# Films that contain arsenic and their mean nearest-neighbour distance and electron affinity

For each of 12 films that contain arsenic, the mean nearest-neighbour distance and electron affinity were calculated using PBEsol as implemented in the unnamed code, and the results are collected in the following table.

| crystal | crystal structure | film | mean nearest-neighbour distance (Å) | electron affinity (eV) |
|---|---|---|---|---|
| Sr2ZnAsP(100) | Cmc2_1 | 4.2 Å | 2.5887 | 2.50 |
| AlGa4SbAs4(010) | Cm | 8.1 Å | 2.4568 | 4.08 |
| AlGaAsN(11-20) | P3m1 | 8.8 Å | 2.0283 | 4.15 |
| AlGa4As3P2(100) | I-4m2 | 7.9 Å | 2.3780 | 4.19 |
| Al4GaAs5(010) | Cm | 8.0 Å | 2.4342 | 4.29 |
| Al4Sb3As(11-20) | R3m | 10.7 Å | 2.5718 | 4.49 |
| Al3BiAs2(100) | I-4m2 | 10.4 Å | 2.4961 | 4.50 |
| In2SbAs(11-20) | R3m | 6.7 Å | 2.7016 | 4.51 |
| GaIn2As3(11-20) | P3m1 | 6.3 Å | 2.5354 | 4.63 |
| AlB2AsP2(11-20) | P3m1 | 8.3 Å | 2.0481 | 4.72 |
| AlGa2In2As5(11-20) | R3m | 6.2 Å | 2.4802 | 4.77 |
| Al2GaAs3(11-20) | P3m1 | 6.0 Å | 2.4423 | 5.06 |

We find no consistent trend linking the electron affinity to the mean nearest-neighbour distance among the entries listed. The mean electron affinity is 3.80 eV for the 3 crystals that contain phosphorus and 4.50 eV for those that do not.